A computational survey of density and volume per atom in elemental crystals

This table collects HSE06 results for the density and volume per atom of 9 elemental crystals. I performed the calculations with the unnamed code.

```
crystal,density (g/cm³),volume per atom (Å³)
Rh (fcc),12.66,13.495
Rh (hcp),12.65,13.503
Ag (fcc),10.10,17.732
Nb (hcp),8.39,18.384
Si (diamond),2.32,20.119
In (Cmcm),7.10,26.853
In (hcp),7.08,26.925
Sn (I4_1/amd),7.21,27.346
Sb (R-3m),6.49,31.170
```

In terms of density, Rh (fcc) (12.66 g/cm³) and Si (2.32 g/cm³) mark the two ends of the set. Crystals with a higher density tend to have a smaller volume per atom. An exception: Sn has a higher density than Si (7.21 g/cm³ against 2.32 g/cm³), yet its volume per atom of 27.346 Å³ is larger than the 20.119 Å³ of Si. Although Sn has the larger volume per atom, it is the denser of the two, because its atoms are heavier on average: 118.71 u against 28.09 u for Si. Since density is the mean atomic mass divided by the volume per atom, this mass difference fully accounts for the result.